# Computed volume per atom and density of crystals of four elements

The table lists 11 crystals of four elements. For each, it gives the volume per atom and density. The values were calculated with r2SCAN in VASP.

| crystal | structure | volume per atom (Å³) | density (g/cm³) |
|---|---|---|---|
| Nb2Cr2CN | P4mm | 11.29 | 7.74 |
| LiRePb2O6 | Fm-3m | 12.45 | 9.38 |
| Mo4BP2C | P-3m1 | 12.78 | 7.61 |
| AlNiCuAg | F-43m | 13.16 | 8.11 |
| TiAlNiRu | P4mm | 13.32 | 7.31 |
| Ba3Nb2SnO9 | P6_3/mmc | 16.31 | 5.84 |
| TiTa2NbGe4 | I-4m2 | 17.78 | 9.26 |
| MgSnSeC | Aem2 | 20.91 | 4.65 |
| Al3InSbP3 | Pmm2 | 23.77 | 3.58 |
| NaSc2AgTe4 | P4/mmm | 26.69 | 5.69 |
| Ag2HgSnTe4 | Pmm2 | 34.12 | 6.36 |

The highest density belonged to LiRePb2O6. It came to 9.38 g/cm³. The lowest belonged to Al3InSbP3, at 3.58 g/cm³. We saw a tendency in the table. Where the volume per atom was larger, the density was mostly lower. TiTa2NbGe4 went against this. Its volume per atom was larger than that of Mo4BP2C (17.78 Å³ against 12.78 Å³). Yet its density was higher: 9.26 g/cm³ against 7.61 g/cm³. Why was TiTa2NbGe4 denser than Mo4BP2C despite its larger volume per atom? Its atoms were heavier on average, 99.15 u against 58.57 u. Density is mean atomic mass divided by volume per atom, so the mass settled it. Ag2HgSnTe4 was another exception. Its volume per atom was larger than that of MgSnSeC (34.12 Å³ against 20.91 Å³). Yet its density was higher than that of MgSnSeC (6.36 g/cm³ against 4.65 g/cm³). Ag2HgSnTe4 had the larger volume per atom, yet it was the denser crystal. Its atoms were heavier on average: 130.68 u against 58.50 u for MgSnSeC. Density is mean atomic mass over volume per atom. The heavier atoms more than made up for the extra room. The mean density was 5.62 g/cm³ for the 3 crystals that contain tin. It was 7.33 g/cm³ for all other crystals.